## Elastic constant C44 and formation energy for a set of crystals that contain carbon: calculated values

The table below lists the elastic constant C44 and formation energy of 7 crystals that contain carbon, calculated with PBE in the unnamed plane-wave code.

| crystal | structure | C44 (GPa) | formation energy (eV/atom) |
|---|---|---|---|
| W2SiC | P4/mmm | 36.7 | 0.836 |
| GeSn3C2 | I-4m2 | 58.1 | 0.712 |
| LiZnC12 | P6/mmm | 0.1 | -0.050 |
| In2CO | P3m1 | 37.9 | -0.071 |
| TiSiC2 | P-4m2 | 53.8 | -0.074 |
| Na4Ca2CS2 | P4/mmm | 16.0 | -0.254 |
| HfAlWC | R3m | 41.7 | -0.330 |

The elastic constant C44 and the formation energy do not appear to be related in any systematic way here. Of the crystals in the table, W2SiC has the highest formation energy at 0.836 eV/atom, and HfAlWC the lowest at -0.330 eV/atom.